The table lists the change in volume per atom and distance to the site's neighbours of 14 point defects in crystals that contain silicon. All values were calculated with r2SCAN in the unnamed plane-wave code.

```
crystal     crystal structure                      defect  change in volume (%)  mean distance to neighbours (Å)
MgCu2SiS4              Pmn2_1   B-doped, cell of 32 atoms                 -2.28                            1.951
CuRh2Si               Heusler  Ru-doped, cell of 32 atoms                  0.01                            2.516
Y2AlSi2                  Immm                    6.25% Ga                  0.42                            2.559
Si3Ge4Sn                   Cm  Al-doped, cell of 32 atoms                  0.52                            2.486
MgCu2SiSe4             Pmn2_1  Ge-doped, cell of 32 atoms                  0.78                            2.390
BeSiN2                 Pna2_1  Ga-doped, cell of 64 atoms                  0.81                            1.894
ThRh2Si2               I4/mmm  Al-doped, cell of 25 atoms                  0.82                            2.480
SiO2                 P4_12_12   P-doped, cell of 48 atoms                  1.00                            1.537
Si                       Ia-3                    3.12% Bi                  2.22                            2.682
LiAlSi                 P4/nmm                      25% Cd                  2.62                            2.887
NbSiAs                 P4/nmm  Bi-doped, cell of 24 atoms                  2.66                            2.946
Hf3SiO8                  Immm  Sb-doped, cell of 48 atoms                  2.88                            2.091
Y2Si2O7                  C2/m                      25% Ga                  3.48                            1.815
Si6GeC5                    Cm   S-doped, cell of 36 atoms                  3.65                            2.158
```

The largest distance to the site's neighbours in the table belongs to Bi-doped NbSiAs, with 2.946 Å. The smallest belongs to P-doped SiO2, with 1.537 Å. The change in volume per atom and the distance to the site's neighbours show no clear relation in this table.